Calculations with PBEsol in VASP gave the effective hole mass, band gap and formation energy of 6 crystals that contain scandium. The table shows the results. The mean atomic mass is not a calculated result. It follows from the formula.

| crystal | structure | hole mass (mₑ) | band gap (eV) | mean atomic mass (u) | formation energy (eV/atom) |
|---|---|---|---|---|---|
| ScAlGa2N4 | R3m | 0.680 | 1.2 | 33.43 | −0.9236 |
| Sc5InN6 | Cm | 0.422 | 1.0 | 35.30 | −1.6008 |
| ScAl3In2N6 | P3m1 | 0.580 | 0.8 | 36.63 | −0.9280 |
| LaLuScAlO6 | R3 | 1.349 | 3.8 | 48.18 | −3.3450 |
| ScTaPb2O6 | Imm2 | 0.539 | 2.7 | 73.63 | −2.4566 |
| Sc2AlGaSb4 | P3m1 | 0.203 | 0.5 | 84.21 | −0.1797 |

In most cases, a higher formation energy comes with a smaller band gap. An exception is ScAlGa2N4. Its formation energy of −0.9236 eV/atom is higher than the −1.6008 eV/atom of Sc5InN6. Its band gap of 1.2 eV is larger than the 1.0 eV of Sc5InN6. The mean band gap is 1.0 eV for the 3 crystals that contain nitrogen. It is 2.3 eV for the remaining ones.

Band gaps from PBEsol are typically below the measured values.